Summary of computed net spin moment per atom and degree of spin polarisation near the Fermi level for crystals of space group C2/m

Calculations with r2SCAN, carried out in the unnamed plane-wave code, gave the net spin moment per atom and degree of spin polarisation near the Fermi level of 9 crystals of space group C2/m shown in the table. The mean atomic mass column was determined from the composition alone and did not depend on the calculations.

\begin{tabular}{lrrr}
\hline
crystal & net moment per atom (μB) & mean atomic mass (u) & degree of spin polarisation (\%) \\
\hline
CoW7 & 0.279 & 168.23 & 5.3 \\
ZrTi2VN4 & 0.185 & 36.74 & 17.6 \\
Al2CoRh & 0.330 & 53.95 & 32.8 \\
NbCo4Mo & 0.861 & 70.76 & 34.4 \\
Ta2MnCrW2 & 0.497 & 139.42 & 42.4 \\
TaCo5 & 1.124 & 79.27 & 51.6 \\
Fe4Ni3 & 1.943 & 57.07 & 56.3 \\
Fe3Ni2 & 1.956 & 56.98 & 66.5 \\
CoPd & 1.182 & 82.68 & 72.0 \\
\hline
\end{tabular}

The highest degree of spin polarisation near the Fermi level in the set belonged to CoPd, at 72.0 %, while CoW7 had the lowest degree of spin polarisation near the Fermi level, at 5.3 %. On the whole, the degree of spin polarisation near the Fermi level and the net spin moment per atom rose together: crystals whose degree of spin polarisation near the Fermi level was higher mostly also had a larger net spin moment per atom. An exception was ZrTi2VN4, whose degree of spin polarisation near the Fermi level of 17.6 % exceeded the 5.3 % of CoW7, while its net spin moment per atom of 0.185 μB was smaller than the 0.279 μB of CoW7.